The table below lists the electron affinity, band gap and ionisation energy of 15 films that contain arsenic, all calculated with HSE06+D3(BJ) in VASP. These calculations start from structures relaxed with PBEsol, not with the method used for the properties themselves.

| crystal | crystal structure | film | electron affinity (eV) | band gap (eV) | ionisation energy (eV) |
|---|---|---|---|---|---|
| Zn2Si2BiSb2As(11-20) | – | 8 Å, Bi at the surface | 4.15 | 0.581 | 4.730 |
| Zn2Si2Sb2AsP(11-20) | – | 8 Å, P at the surface | 4.43 | 0.934 | 5.369 |
| BAs(110) | – | 14 Å, As at the surface | 4.48 | 1.026 | 5.504 |
| AlB3As2P2(010) | Cm | 6.8 Å | 4.56 | 1.046 | 5.602 |
| CdGeAs2(110) | I-42d | 8.4 Å | 4.20 | 1.148 | 5.348 |
| AlTlAsP(11-20) | P3m1 | 10.3 Å | 4.11 | 1.153 | 5.262 |
| Ga3InSbAs3(010) | Cm | 10.4 Å | 3.96 | 1.257 | 5.216 |
| LiAsSe2(010) | Cc | 8.1 Å | 4.43 | 1.294 | 5.722 |
| InAs(110) | zinc blende | 10.8 Å | 3.91 | 1.329 | 5.238 |
| AlGa3As2P2(11-20) | R3m | 9.8 Å | 4.19 | 1.470 | 5.657 |
| Ga3AlAs4(11-20) | P3m1 | 6.0 Å | 4.28 | 1.483 | 5.765 |
| Al2In3SbAs4(010) | Cm | 8.5 Å | 3.76 | 1.697 | 5.454 |
| AlB2Sb2As(11-20) | P3m1 | 3.8 Å | 3.78 | 1.807 | 5.591 |
| GaInAsP(11-20) | P3m1 | 8.1 Å | 3.48 | 2.115 | 5.591 |
| Al5As4P(100) | Imm2 | 4.0 Å | 3.50 | 2.702 | 6.203 |

There is a general tendency in the table for the electron affinity to be smaller when the band gap is larger. An exception is found in LiAsSe2(010) and Zn2Si2BiSb2As(11-20), where the crystal with the larger band gap, LiAsSe2(010) (1.294 eV against 0.581 eV), has the larger electron affinity, 4.43 eV against 4.15 eV.